### Calculated mean nearest-neighbour distances of crystals of space group Pmc2_1

For 10 crystals of space group Pmc2_1, we calculated the mean nearest-neighbour distances with PET-OMat-S as implemented in UPET. The calculations do not provide the mean atomic mass. It is obtained from the formula of each crystal.

| crystal | mean atomic mass (u) | mean nearest-neighbour distance (Å) |
|---|---|---|
| HfTiSi2 | 70.63 | 2.5354 |
| In2PN | 68.66 | 2.2986 |
| GaCo4Ge3 | 65.42 | 2.3911 |
| TiCoNi2Si2 | 46.73 | 2.3095 |
| Ga2PN | 46.11 | 2.0950 |
| TaVO5 | 44.56 | 1.7932 |
| Al2CoCu | 44.11 | 2.4659 |
| ScGaN2 | 35.67 | 2.0038 |
| Al2PN | 24.74 | 2.0384 |
| B2PN | 16.65 | 1.6974 |

HfTiSi2 shows the largest mean nearest-neighbour distance, 2.5354 Å. At the other end, B2PN has the smallest mean nearest-neighbour distance, 1.6974 Å. On the whole, the mean nearest-neighbour distance and the mean atomic mass rise together, with a larger mean nearest-neighbour distance mostly matching a higher mean atomic mass.

A departure from this pattern appears for Al2CoCu and In2PN. The mean nearest-neighbour distance is larger for Al2CoCu (2.4659 Å) than for In2PN (2.2986 Å), yet the mean atomic mass is lower for Al2CoCu (44.11 u) than for In2PN (68.66 u). The same kind of deviation occurs for Al2PN and TaVO5. Al2PN shows the larger mean nearest-neighbour distance of the two, 2.0384 Å compared with 1.7932 Å. Its mean atomic mass is still lower than that of TaVO5, 24.74 u compared with 44.56 u. The mean nearest-neighbour distance increases steadily along the series B2PN 1.6974 Å, Al2PN 2.0384 Å, Ga2PN 2.0950 Å, In2PN 2.2986 Å, in which a single element moves down its group. A similar mean nearest-neighbour distance does not guarantee a similar mean atomic mass. In2PN and TiCoNi2Si2 have a mean nearest-neighbour distance of 2.2986 Å and 2.3095 Å but a mean atomic mass of 68.66 u and 46.73 u.